**Computed values for films with (100) faces: work function and density of states near the Fermi level**

Here we have 16 films with (100) faces. For each one the table gives the work function and density of states near the Fermi level. These are calculated values, from PBEsol runs in CP2K 2026.2. A note on structures. These were relaxed with PBE before the calculations here.

| crystal | crystal structure | film | work function (eV) | DOS within 0.2 eV of the Fermi level (states/eV per atom) |
|---|---|---|---|---|
| Al3Ga(100) | – | 13 Å, Ga at the surface | 4.3 | 0.414 |
| NiPtSi2(100) | Pmn2_1 | 7.0 Å | 4.9 | 0.437 |
| Ti2NbN3(100) | C2/m | 12.9 Å | 3.1 | 0.444 |
| Ni2RuSi6(100) | I4/mmm | 5.8 Å | 5.0 | 0.454 |
| BaAgRhAs2(100) | I-4m2 | 6.7 Å | 3.5 | 0.456 |
| CoPtSiGe(100) | P2_1 | 14.4 Å | 4.7 | 0.566 |
| YCoCuP2(100) | I-4m2 | 7.7 Å | 4.0 | 0.568 |
| WAs2(100) | C2/m | 16.0 Å | 4.7 | 0.584 |
| TiPtSi2(100) | Pmn2_1 | 7.1 Å | 3.8 | 0.606 |
| NbMoSi4(100) | Cmmm | 9.2 Å | 4.4 | 0.613 |
| Pt2W5Si5Ge3(100) | – | 8 Å, Pt at the surface | 4.9 | 0.732 |
| Ti3MoN2(100) | Imm2 | 6.3 Å | 3.5 | 0.777 |
| PtIrO4(100) | P-42_1m | 4.6 Å | 6.6 | 0.783 |
| GaNi2As(100) | Pmn2_1 | 3.5 Å | 4.6 | 0.868 |
| TaWN2(100) | Imm2 | 4.4 Å | 4.3 | 0.890 |
| NbW2(100) | I4/mmm | 4.8 Å | 3.9 | 1.564 |

- In this set, NbW2(100) has the highest density of states near the Fermi level: 1.564 states/eV per atom. Al3Ga(100) lies at the other end, with 0.414 states/eV per atom.
- In this table, knowing the density of states near the Fermi level of a crystal tells you little about its work function. The two are not clearly linked.
- Compare Ti3MoN2(100) and PtIrO4(100). Their density of states near the Fermi level is nearly the same: 0.777 states/eV per atom and 0.783 states/eV per atom. Their work function is clearly not: 3.5 eV and 6.6 eV.
- In this table, 4 crystals contain tungsten. Their mean density of states near the Fermi level is 0.943 states/eV per atom. The remaining crystals average 0.582 states/eV per atom.